# Crystals that contain magnesium: calculated band gap and onset of strong absorption

The table lists the band gap and onset of strong absorption of 13 crystals that contain magnesium, calculated with r2SCAN in VASP.

| crystal | structure | band gap (eV) | onset of absorption above 10 per μm (eV) |
|---|---|---|---|
| Mg2PN3 | Cmc2_1 | 4.356 | 5.674 |
| Mg5ZnO6 | P-6m2 | 3.268 | 5.043 |
| MgSe | zinc blende | 3.338 | 4.530 |
| Mg4Se3O | Pm-3m | 2.111 | 3.872 |
| Mg3BN3 | P4/mmm | 0.632 | 3.821 |
| Mg2C3 | Pnnm | 1.973 | 3.277 |
| CsMg4AsN2 | P4/mmm | 0.855 | 2.825 |
| MgP4 | P2_1/c | 0.776 | 2.505 |
| MgAs2P2 | P2_1/c | 0.409 | 2.120 |
| MgAs3P | Pc | 0.364 | 1.974 |
| MgAs4 | P2_1/c | 0.338 | 1.867 |
| MgSn2SeS2 | I4/mmm | 0.653 | 1.667 |
| Mg2HgAs2 | P3m1 | 0.221 | 1.463 |

Among the entries, the highest onset of strong absorption belongs to Mg2PN3, at 5.674 eV, and the lowest to Mg2HgAs2, at 1.463 eV. The data show a tendency for the onset of strong absorption to be higher in crystals whose band gap is larger. CsMg4AsN2 and Mg3BN3 run counter to this trend. The band gap is 0.855 eV for CsMg4AsN2 and 0.632 eV for Mg3BN3, whereas the onset of strong absorption is 2.825 eV and 3.821 eV, so that the onset of strong absorption of CsMg4AsN2 is lower despite its larger band gap. The 5 crystals that contain arsenic have a mean onset of strong absorption of 2.050 eV, the others one of 3.799 eV.